For 7 crystals that contain molybdenum, the mean nearest-neighbour distance and minimum optical phonon frequency were calculated with r2SCAN+D3(BJ)-ATM using the unnamed code. The values are given below. No calculation is needed for the mean atomic mass, which is fixed by the formula of each crystal.

```
crystal	mean nearest-neighbour distance (Å)	mean atomic mass (u)	min. optical phonon at Γ (cm⁻¹)
MoS2 (P6_3/mmc)	2.40	53.36	29.12
TaMoS4 (P-6m2)	2.44	67.52	23.89
WMoSeS3 (P3m1)	2.43	75.82	24.68
NbReMoS6 (Cm)	2.40	63.05	118.19
WMo3S8 (Cm)	2.40	60.68	27.38
Mo4Te3Se5 (Pm)	2.58	96.79	22.14
WMoSe4 (Pmmn)	2.53	99.28	21.69
```

- Of all entries, NbReMoS6 has the highest minimum optical phonon frequency, at 118.19 cm⁻¹, while WMoSe4 has the lowest minimum optical phonon frequency, at 21.69 cm⁻¹.
- Where a crystal has a higher minimum optical phonon frequency than another, its mean nearest-neighbour distance is in most cases smaller.
- An exception is found for Mo4Te3Se5 and WMoSe4: Mo4Te3Se5 has the higher minimum optical phonon frequency of the two (22.14 cm⁻¹ against 21.69 cm⁻¹), yet its mean nearest-neighbour distance is larger (2.58 Å against 2.53 Å).